Crystals that contain oxygen compared by onset of strong absorption, median optical transition energy and refractive index at 589 nm

I run r2SCAN (shifted to the HSE06 gap) calculations in VASP 6.6.1 for 13 crystals that contain oxygen, and the table shows the resulting onset of strong absorption, median optical transition energy and refractive index at 589 nm.

| crystal | structure | onset of absorption above 10 per μm (eV) | median optical transition energy (eV) | refractive index at 589 nm |
|---|---|---|---|---|
| BaHfP2O8 | P-3m1 | 7.067 | 13.30 | 1.658 |
| ZnGeO3 | R3c | 5.106 | 11.84 | 1.965 |
| CaWO4 | I4_1/a | 6.050 | 10.13 | 2.006 |
| In2O3 | R-3c | 3.868 | 9.46 | 2.032 |
| SrBi2O6 | P-31m | 3.489 | 8.69 | 2.086 |
| Y2TaNbO8 | P2 | 5.872 | 10.19 | 2.095 |
| ScAgO2 | R-3m | 4.230 | 7.20 | 2.266 |
| Sc2AlAg3O6 | C2/m | 4.132 | 6.87 | 2.281 |
| Bi2TeO6 | Cmce | 4.067 | 8.29 | 2.297 |
| BaTa2Bi2O9 | I4/mmm | 4.897 | 7.97 | 2.316 |
| Mn3WO6 | R-3 | 2.724 | 7.30 | 2.537 |
| Ti3Bi4O12 | I4/mmm | 4.417 | 7.08 | 2.576 |
| LaTaSn2O6 | Fm-3m | 3.429 | 5.61 | 2.763 |

On the whole, the median optical transition energy falls as the refractive index at 589 nm rises: where the refractive index at 589 nm is higher, the median optical transition energy tends to be lower. Against this tendency, Mn3WO6 has a higher refractive index at 589 nm than Sc2AlAg3O6 (2.537 against 2.281) and yet a higher median optical transition energy (7.30 eV against 6.87 eV). Of all the crystals here, LaTaSn2O6 comes out with the highest refractive index at 589 nm (2.763), while BaHfP2O8 has the lowest (1.658). Calculations of this kind cannot show that all of these crystals can be made. Some of them exist only on paper.